Summary of distance to the site's neighbours and maximum gap near the Fermi level for point defects in crystals that contain molybdenum

The table below lists the distance to the site's neighbours and maximum gap near the Fermi level of 10 point defects in crystals that contain molybdenum, as calculated with PBEsol in VASP.

| crystal | crystal structure | defect | mean distance to neighbours (Å) | max. gap near the Fermi level (eV) |
|---|---|---|---|---|
| K3Mo2IO7 | P6_3/mmc | Nb-doped, cell of 26 atoms | 1.863 | 2.045 |
| MgMoO4 | P2/c | Ta-doped, cell of 24 atoms | 1.923 | 2.576 |
| MoO3 | – | 12.5% Ta, sheet | 1.941 | 1.299 |
| ScTlMo2O8 | P-3m1 | 4.17% P | 2.298 | 1.768 |
| MoS2 | – | P-doped, sheet, cell of 36 atoms | 2.426 | 1.760 |
| WMoTeS3 | – | 16.7% Ta, sheet | 2.427 | 1.546 |
| Mo2SeS3 | – | 5.56% P, sheet | 2.439 | 1.649 |
| MoSeS | – | 8.33% Cl, sheet | 2.462 | 1.451 |
| MoSe2 | – | 8.33% Nb, sheet | 2.562 | 1.513 |
| MoTe2 | – | Bi-doped, sheet, cell of 36 atoms | 2.864 | 1.016 |

The largest distance to the site's neighbours in the table belongs to Bi-doped MoTe2 (2.864 Å). The smallest belongs to Nb-doped K3Mo2IO7 (1.863 Å). In general, crystals with a larger distance to the site's neighbours have a smaller maximum gap near the Fermi level, although the relation is not strict. The tendency is not followed by Mo2SeS3 with 5.56% P and MoO3 with 12.5% Ta. Here Mo2SeS3 with 5.56% P has the larger distance to the site's neighbours, 2.439 Å compared with 1.941 Å, while its maximum gap near the Fermi level of 1.649 eV is larger than the value of 1.299 eV for MoO3 with 12.5% Ta. Despite closely similar values of distance to the site's neighbours (1.923 Å for Ta-doped MgMoO4, 1.941 Å for MoO3 with 12.5% Ta), the maximum gap near the Fermi level is 2.576 eV for Ta-doped MgMoO4 and 1.299 eV for MoO3 with 12.5% Ta.